For 10 sheets that contain selenium, the electron affinity and ionisation energy were obtained from r2SCAN calculations carried out with VASP, and the results are collected in the following table. The underlying structures are those obtained from an earlier relaxation with rev-vdW-DF2.

| crystal | form | electron affinity (eV) | ionisation energy (eV) |
|---|---|---|---|
| ZrSeS | 4 layers | 5.3 | 6.17 |
| Sc2Ge2Se5 | 2 layers | 4.9 | 5.95 |
| PtSnP2Se6 | single layer | 4.5 | 5.59 |
| CrAgP2Se6 | 2 layers | 4.6 | 5.51 |
| WSe2 | single layer | 3.5 | 5.27 |
| GeSb2Te3Se | single layer | 4.7 | 5.19 |
| Ge2SeS | 3 layers | 3.6 | 4.86 |
| GeSe | 2 layers | 3.5 | 4.70 |
| Sn2SeS | single layer | 3.2 | 4.62 |
| SnSe | single layer | 3.3 | 4.44 |

The extremes of the ionisation energy in this set are ZrSeS, at 6.17 eV, and SnSe, at 4.44 eV, the former being the highest and the latter the lowest. As a rule, those crystals whose electron affinity is larger also have an ionisation energy that is higher.

Not every pair follows the trend. GeSb2Te3Se, whose electron affinity is larger than that of PtSnP2Se6 (4.7 eV versus 4.5 eV), has an ionisation energy of 5.19 eV, which is lower than the 5.59 eV found for PtSnP2Se6. Those 3 crystals in the table that contain tin average 4.88 eV in ionisation energy, while the others average 5.38 eV.